The table lists 6 crystals of space group I4/mmm together with their density, formation energy and volume per atom, calculated with PBE in SIESTA 5.4.2.

```
crystal	density (g/cm³)	formation energy (eV/atom)	volume per atom (Å³)
Zn2InPO2	5.5	-0.76	15.459
KLaBi	5.1	-0.57	42.015
ZrBe12	2.8	-0.16	9.003
Co4IrSi10	5.8	-0.43	13.504
Na3ScCl4F2	1.7	-2.48	29.186
Ba2In2O5	6.0	-1.97	17.896
```

The highest formation energy in the table belongs to ZrBe12, with -0.16 eV/atom, and the lowest to Na3ScCl4F2, with -2.48 eV/atom. Crystals with a larger volume per atom tend to have a lower formation energy. An exception is KLaBi compared with Ba2In2O5. Although KLaBi has the larger volume per atom, 42.015 Å³ against 17.896 Å³, its formation energy of -0.57 eV/atom is higher than the -1.97 eV/atom of Ba2In2O5.